Crystals of four elements and their net spin moment per atom, formation energy and volume per atom

Below are 11 crystals of four elements. Their net spin moment per atom, formation energy and volume per atom were calculated with PBE+U. The program was VASP 6.6.1. Note the difference between the columns. The mean atomic mass follows from the formula, not from the calculations.

```
crystal      structure  net moment per atom (μB)  formation energy (eV/atom)  mean atomic mass (u)  volume per atom (Å³)
Sr2NbVO7        Cmc2_1                      0.00                       −3.06                 39.19                 13.76
HfVPb2O6          P4mm                      0.00                       −2.55                 73.98                 13.91
MnB2O4F           P3_2                      0.50                       −2.57                 19.94                 10.74
Cs2Fe3AgF12       C2/m                      0.28                       −2.65                 42.73                 17.48
CsK2Mn2F9        P-62c                      0.57                       −2.86                 35.14                 17.70
K3Mn2SbO6         C2/m                      0.00                       −1.95                 37.08                 14.35
NaMn2Si3O9         P-1                      0.60                       −2.76                 24.07                 11.77
Ca3Nb2CoO9          P1                      0.20                       −3.01                 33.93                 12.66
V2MnCuO6            R3                      0.60                       −2.06                 31.64                 10.95
Sr5NiSn3O12       P31m                      0.10                       −2.56                 49.76                 14.76
Ba2VSbO6        I4/mmm                      0.00                       −2.71                 54.34                 13.80
```

Compare the mean atomic mass with the net spin moment per atom. Where the mean atomic mass is higher, the net spin moment per atom tends to be smaller. An exception is Sr5NiSn3O12. Its mean atomic mass of 49.76 u is higher than the 37.08 u of K3Mn2SbO6. Its net spin moment per atom of 0.10 μB is larger than the 0.00 μB of K3Mn2SbO6. Take the 5 crystals that contain manganese. Their net spin moments per atom average 0.45 μB. The remaining crystals average 0.10 μB.